**Crystals that contain selenium, calculated band gap, volume per atom, density and shortest interatomic distance**

For 10 crystals that contain selenium, the band gap, volume per atom, density and shortest interatomic distance were calculated with r2SCAN using the unnamed code. The results are given below.

| crystal | band gap (eV) | volume per atom (Å³) | density (g/cm³) | shortest distance (Å) |
|---|---|---|---|---|
| PbSe (rock salt) | 0.67 | 29.5 | 8.06 | 3.089 |
| WSe2 (Fm-3m) | 0.00 | 20.5 | 9.25 | 2.712 |
| HgSe (zinc blende) | 0.00 | 29.6 | 7.85 | 2.678 |
| CdSe (zinc blende) | 1.03 | 28.8 | 5.51 | 2.656 |
| CdSe (wurtzite) | 1.11 | 28.9 | 5.51 | 2.655 |
| LiNbSe2 (P6_3/mmc) | 0.74 | 18.2 | 5.87 | 2.625 |
| WSe2 (rutile) | 0.00 | 21.4 | 8.84 | 2.497 |
| Cu2ZnSnSe4 (I-4) | 0.08 | 23.1 | 5.63 | 2.411 |
| GaCuSe2 (chalcopyrite) | 0.57 | 21.8 | 5.54 | 2.408 |
| SiSe2 (Ibam) | 2.31 | 30.6 | 3.37 | 2.284 |

Where the density is higher, the band gap is usually smaller. PbSe and Cu2ZnSnSe4 run against this tendency: PbSe has the higher density (8.06 g/cm³ against 5.63 g/cm³), yet its band gap is larger (0.67 eV against 0.08 eV). LiNbSe2 and GaCuSe2 form a further exception: LiNbSe2 has the higher density (5.87 g/cm³ against 5.54 g/cm³), yet its band gap is larger than that of GaCuSe2 (0.74 eV against 0.57 eV).